# Point defects in crystals that contain molybdenum: defect formation energy and density of states near the Fermi level

I used VASP 6.6.1 with PBE+D3(BJ) to calculate the defect formation energy and density of states near the Fermi level of 15 point defects in crystals that contain molybdenum, and the table lists the results.

| crystal | crystal structure | defect | defect formation energy (eV) | DOS within 0.4 eV of the Fermi level (states/eV per atom) |
|---|---|---|---|---|
| TaMoTeS3 | P3m1 | Mo vacancy, cell of 23 atoms | 6.54 | 0.79 |
| TaMoS4 | P-6m2 | Mo vacancy, cell of 23 atoms | 6.87 | 0.68 |
| TiMo3Te4S4 | P3m1 | Mo vacancy (next to 3 S and 3 Te), cell of 35 atoms | 3.92 | 0.55 |
| NbMoSe4 | Cm | Nb vacancy, cell of 35 atoms | 5.27 | 0.53 |
| ReMo3S8 | Imm2 | Mo vacancy (site 1 of 2), cell of 23 atoms | 6.29 | 0.46 |
| TaW2MoS8 | P-6m2 | W vacancy, cell of 35 atoms | 6.45 | 0.38 |
| TaMoSe2S2 | P3m1 | Se-on-S antisite (next to 3 Mo), cell of 24 atoms | 0.40 | 0.36 |
| ZrMo3S8 | Pmm2 | Mo vacancy (site 2 of 3), cell of 23 atoms | 5.25 | 0.32 |
| VMoS4 | P-3m1 | S vacancy (site 4 of 4), cell of 47 atoms | 3.31 | 0.31 |
| TaMo3S8 | P-6m2 | Ta-on-Mo antisite (site 1 of 2), cell of 36 atoms | -0.46 | 0.25 |
| NbWMo2S8 | P3m1 | S vacancy (site 6 of 8), cell of 35 atoms | 3.35 | 0.25 |
| NbMo3SeS7 | P3m1 | S vacancy (site 3 of 7), cell of 35 atoms | 3.39 | 0.25 |
| TaMoSe4 | P-6m2 | O interstitial, cell of 25 atoms | -0.91 | 0.22 |
| TaMo3Te2S6 | P-6m2 | S vacancy (site 2 of 3), cell of 35 atoms | 3.28 | 0.21 |
| NbMoS4 | P-6m2 | S-on-Nb antisite, cell of 24 atoms | 4.67 | 0.20 |

At 0.79 states/eV per atom, the density of states near the Fermi level of the Mo vacancy in TaMoTeS3 is the highest in the set. The lowest density of states near the Fermi level belongs to the S-on-Nb antisite in NbMoS4, with 0.20 states/eV per atom. As a tendency, the density of states near the Fermi level and the defect formation energy rise together: the crystals whose density of states near the Fermi level is higher are mostly those whose defect formation energy is higher. Compared with the S-on-Nb antisite in NbMoS4, the Se-on-S antisite in TaMoSe2S2 has a higher density of states near the Fermi level, 0.36 states/eV per atom against 0.20 states/eV per atom. Its defect formation energy, however, is lower: 0.40 eV for the Se-on-S antisite in TaMoSe2S2 and 4.67 eV for the S-on-Nb antisite in NbMoS4. The Mo vacancy in TiMo3Te4S4 and the W vacancy in TaW2MoS8 form another exception. In my results the density of states near the Fermi level of the Mo vacancy in TiMo3Te4S4 is 0.55 states/eV per atom and that of the W vacancy in TaW2MoS8 is 0.38 states/eV per atom, making it the higher density of states near the Fermi level of the two. The defect formation energy of the Mo vacancy in TiMo3Te4S4, however, is 3.92 eV, which is lower than the 6.45 eV found for the W vacancy in TaW2MoS8. Of the crystals in the table, 3 contain tellurium. Their mean density of states near the Fermi level is 0.52 states/eV per atom, compared with 0.35 states/eV per atom for the remaining ones. The energies listed are those of neutral defects, where atoms are exchanged with the pure elements.